This table collects the net spin moment per atom and work function of 11 films that contain manganese. Each value was calculated in the unnamed plane-wave code with PBEsol.

```
crystal,crystal structure,film,net moment per atom (μB),work function (eV)
Ba2TiMnTeSe5(10-10),–,"12 Å, Te at the surface",0.28,4.13
YMnSi(100),P4/nmm,3.9 Å,0.59,3.30
LaMnSi2(001),Cmcm,4.0 Å,0.85,3.58
Mn2GaCo(110),F-43m,4.0 Å,2.09,4.31
LaMnAs(100),–,"8 Å, La at the surface",0.53,2.72
MnCoNiPd(110),Pmm2,8.5 Å,1.61,4.86
Mn3As2(010),C2/m,3.5 Å,1.65,4.44
MnCoSb4(110),P2/m,5.7 Å,0.12,4.36
MnFe2(10-10),P-3m1,10.2 Å,1.87,4.17
Mn5Fe3Os2B10(100),–,"7 Å, Os at the surface",0.76,5.08
Mn2Fe5Si7(110),–,"14 Å, Mn at the surface",0.20,4.85
```

With 5.08 eV, the work function of Mn5Fe3Os2B10(100) is the largest in the table. That of LaMnAs(100), 2.72 eV, is the smallest. Within this set, the work function does not follow the net spin moment per atom in any clear way. Splitting the table by whether the crystals contain iron gives a mean work function of 4.70 eV for those 3 and 3.96 eV for the rest.